**Table of density, mean nearest-neighbour distance and formation energy for crystals that contain zirconium**

The values in the following table are the density, mean nearest-neighbour distance and formation energy of 12 crystals that contain zirconium. I obtained them from r2SCAN calculations carried out in VASP 6.6.1.

<table>
<tr><th>crystal</th><th>density (g/cm³)</th><th>mean nearest-neighbour distance (Å)</th><th>formation energy (eV/atom)</th></tr>
<tr><td>Zr2HfPb3S9 (P3m1)</td><td>5.4</td><td>2.5308</td><td>-1.2442</td></tr>
<tr><td>ZrMnO3 (R3c)</td><td>5.3</td><td>2.0615</td><td>-3.0259</td></tr>
<tr><td>ZrTi2NbSi4 (Pmm2)</td><td>5.1</td><td>2.6155</td><td>-0.4733</td></tr>
<tr><td>ZrNb2N3 (C2/m)</td><td>7.8</td><td>2.2024</td><td>-1.4551</td></tr>
<tr><td>Ba3ZrTi2O9 (Amm2)</td><td>6.0</td><td>2.1071</td><td>-3.5155</td></tr>
<tr><td>Zr2Ta3C5 (I4/mmm)</td><td>11.0</td><td>2.2304</td><td>-0.8574</td></tr>
<tr><td>Zr5HfCN5 (Cm)</td><td>8.2</td><td>2.2789</td><td>-1.8730</td></tr>
<tr><td>Zr10AlCd6Sn (P-31m)</td><td>7.3</td><td>2.9065</td><td>-0.1414</td></tr>
<tr><td>ZrTiS4 (C2/m)</td><td>3.3</td><td>2.4058</td><td>-1.5112</td></tr>
<tr><td>ZrHf5S2 (C2)</td><td>10.5</td><td>2.4421</td><td>-0.7244</td></tr>
<tr><td>MgZrInIr (F-43m)</td><td>9.8</td><td>2.8567</td><td>-0.5961</td></tr>
<tr><td>Zr6VTe2 (P-62m)</td><td>7.3</td><td>2.8494</td><td>-0.4996</td></tr>
</table>

I see a general tendency for the mean nearest-neighbour distance to be larger in crystals whose formation energy is higher. Compare ZrTi2NbSi4 and MgZrInIr. Although the formation energy of ZrTi2NbSi4 (-0.4733 eV/atom) is higher than that of MgZrInIr (-0.5961 eV/atom), the mean nearest-neighbour distance of ZrTi2NbSi4 (2.6155 Å) is smaller than that of MgZrInIr (2.8567 Å). Another case that does not fit is ZrNb2N3 compared with Zr5HfCN5. With -1.4551 eV/atom against -1.8730 eV/atom, ZrNb2N3 has the higher formation energy, and still its mean nearest-neighbour distance of 2.2024 Å is smaller than the 2.2789 Å I obtain for Zr5HfCN5. The formation energy ranges from -3.5155 eV/atom for Ba3ZrTi2O9 to -0.1414 eV/atom for Zr10AlCd6Sn.